**Table of minimum direct gap and ionisation energy for films that contain selenium**

For 16 films that contain selenium I calculated the minimum direct gap and ionisation energy with r2SCAN, running the calculations in VASP. The results are in the table that follows.

| crystal | crystal structure | film | minimum direct gap (eV) | ionisation energy (eV) |
|---|---|---|---|---|
| Ca3SeS2(11-20) | P-6m2 | 8.0 Å | 2.76 | 4.824 |
| Zn5SeS4(100) | Imm2 | 7.7 Å | 2.89 | 6.248 |
| Hg2TeSe(11-20) | R3m | 9.1 Å | 0.89 | 5.310 |
| BiAsSe(110) | Pnma | 5.2 Å | 1.28 | 4.433 |
| ZnAlAsSe(11-20) | R3m | 6.0 Å | 1.36 | 5.748 |
| BeCdHgSe3(11-20) | P3m1 | 6.1 Å | 1.80 | 5.938 |
| Pb2SeS(100) | P4/nmm | 4.2 Å | 2.04 | 4.971 |
| Mg4Se3S(11-20) | P-6m2 | 4.5 Å | 3.21 | 6.135 |
| MgHgSe2(11-20) | R3m | 4.3 Å | 2.32 | 6.125 |
| SnPbTeSe(100) | P4/nmm | 8.8 Å | 0.91 | 4.514 |
| Na2SeO4(010) | Fddd | 7.8 Å | 4.17 | 7.287 |
| Ge2TeSe(11-20) | R3m | 4.1 Å | 1.35 | 5.058 |
| MgZnSe2(10-10) | R-3m | 4.4 Å | 0.37 | 4.568 |
| Zn4TeSe2S(100) | I-42m | 8.5 Å | 0.96 | 4.690 |
| ZnHgTeSe(11-20) | P3m1 | 6.5 Å | 1.66 | 5.739 |
| Zn3Te2Se(11-20) | P3m1 | 4.3 Å | 2.89 | 5.759 |

I find the largest minimum direct gap for Na2SeO4(010), 4.17 eV, and the smallest for MgZnSe2(10-10), 0.37 eV. A larger minimum direct gap usually goes with a higher ionisation energy here. Compare Ca3SeS2(11-20) with ZnAlAsSe(11-20). Although Ca3SeS2(11-20) has the larger minimum direct gap, 2.76 eV against 1.36 eV, its ionisation energy of 4.824 eV is lower than that of ZnAlAsSe(11-20), 5.748 eV.